Crystals of space group Fm-3m: volume per atom, bulk modulus and density

Here we list 6 crystals of space group Fm-3m together with their volume per atom, bulk modulus and density. The values are results of optB88-vdW calculations that we run in CP2K 2026.2.

```
crystal    volume per atom (Å³)  bulk modulus (GPa)  density (g/cm³)
Ba2TiSnO6                13.949                 147              6.4
Ta3Nb                    18.117                 190             14.6
Ca6BiSbN2                23.334                  58              4.3
Cs2PtI6                  42.200                  14              5.3
Cs2HfI6                  44.404                  13              5.0
Cs2SnI6                  45.422                  14              4.7
```

The bulk modulus ranges from 13 GPa for Cs2HfI6 to 190 GPa for Ta3Nb. In most cases, a higher bulk modulus goes together with a smaller volume per atom. One departure is seen for Ta3Nb, whose bulk modulus of 190 GPa is higher than the 147 GPa of Ba2TiSnO6, while its volume per atom of 18.117 Å³ is larger than the 13.949 Å³ of Ba2TiSnO6. A mean bulk modulus of 14 GPa holds for the 3 crystals that contain iodine, against 132 GPa for the remaining ones.